### Results: heat capacity at 300 K, linear thermal expansion coefficient at 300 K and volume per atom for crystals that contain fluorine

The table below lists the heat capacity at 300 K, linear thermal expansion coefficient at 300 K and volume per atom of 9 crystals that contain fluorine, which I calculated with PBEsol in Quantum ESPRESSO 7.5.

```
crystal           isobaric heat capacity at 300 K (J/(K·mol of atoms))  linear thermal expansion at 300 K (×10⁻⁶/K)  volume per atom (Å³)
Rb3KF4 (Pm-3m)                                                   25.35                                         36.2                21.251
RbF (rock salt)                                                  25.31                                         34.7                22.058
BaBrF (P4/nmm)                                                   24.75                                         22.5                24.613
Cs2NaYF6 (Fm-3m)                                                 24.04                                         32.2                18.257
SrZnAsF (P4/nmm)                                                 24.00                                         16.6                18.624
CaPbF4 (P4/mmm)                                                  23.84                                         22.0                15.127
CdPtF6 (R-3)                                                     20.93                                         16.0                13.857
Na2HF (P4/mmm)                                                   20.53                                         34.9                12.885
Mg4H5F3 (Imm2)                                                   15.03                                          8.4                10.491
```

- The volume per atom ranges from 10.491 Å³ for Mg4H5F3 to 24.613 Å³ for BaBrF.
- As a rule in this table, a larger volume per atom goes together with a higher heat capacity at 300 K.
- An exception is BaBrF: its volume per atom is larger than that of Rb3KF4 (24.613 Å³ against 21.251 Å³), yet its heat capacity at 300 K is lower (24.75 J/(K·mol of atoms) against 25.35 J/(K·mol of atoms)).